Comparing gap between filled and empty levels and distance to the site's neighbours across point defects in crystals that contain oxygen

The table lists the gap between filled and empty levels and distance to the site's neighbours of 8 point defects in crystals that contain oxygen. We calculate all values with HSEsol in the unnamed code.

```
crystal	crystal structure	defect	gap between filled and empty levels (eV)	mean distance to neighbours (Å)
WO3	P4/nmm	V-doped, cell of 32 atoms	0.00	1.813
Ta2O5	Cmmm	10% H	0.06	1.897
ZrO2	P2_1/c	Sb-doped, cell of 48 atoms	1.14	2.185
KNbO3	Amm2	N-doped, cell of 40 atoms	1.69	2.034
BiFeO3	R3c	Ag-doped, cell of 40 atoms	1.83	2.124
YVO4	I4_1/a	Se-doped, cell of 24 atoms	2.42	2.270
LiNbO3	R3c	7.14% Cu	2.99	2.366
Y2Si2O7	C2/m	10% Sc	6.57	2.124
```

The distance to the site's neighbours ranges from 1.813 Å for V-doped WO3 up to 2.366 Å for LiNbO3 with 7.14% Cu. The gap between filled and empty levels and the distance to the site's neighbours mostly rise together: a larger gap between filled and empty levels usually comes with a larger distance to the site's neighbours. The trend breaks for Y2Si2O7 with 10% Sc and Se-doped YVO4. Although the gap between filled and empty levels of Y2Si2O7 with 10% Sc is larger (6.57 eV, compared with 2.42 eV for Se-doped YVO4), the distance to the site's neighbours of Y2Si2O7 with 10% Sc is smaller (2.124 Å, compared with 2.270 Å).